Each of the 7 aluminium vacancies in crystals that contain nitrogen below was calculated with PBEsol in the unnamed plane-wave code, and the table gives the resulting defect formation energy and maximum gap near the Fermi level.

```
crystal      crystal structure                                                                  defect  defect formation energy (eV)  max. gap near the Fermi level (eV)
ScAlN2                    Pmmm   Al vacancy, +1.6% biaxial strain in the (100) plane, cell of 63 atoms                           5.5                               0.654
AlN                   wurtzite  Al vacancy, +2.4% biaxial strain in the (0001) plane, cell of 47 atoms                           6.5                               2.856
Al4GaIn7N12               P3m1                              Al vacancy (site 1 of 2), cell of 23 atoms                           8.2                               0.249
ScAl2GaN4                   Pm                              Al vacancy (site 2 of 2), cell of 31 atoms                           9.2                               2.486
AlGa2N3                   Imm2                                            Al vacancy, cell of 29 atoms                           9.4                               1.625
ScAl3Ga2N6                  Cm                              Al vacancy (site 1 of 3), cell of 35 atoms                           9.5                               2.279
Al4GaInN6                   Cm                              Al vacancy (site 1 of 4), cell of 23 atoms                           9.5                               1.261
```

The maximum gap near the Fermi level ranges from 0.249 eV for the Al vacancy in Al4GaIn7N12 up to 2.856 eV for the Al vacancy in AlN. In this table the maximum gap near the Fermi level and the defect formation energy show no clear relation. All defects here are neutral. Their energies refer to atoms exchanged with the pure elements.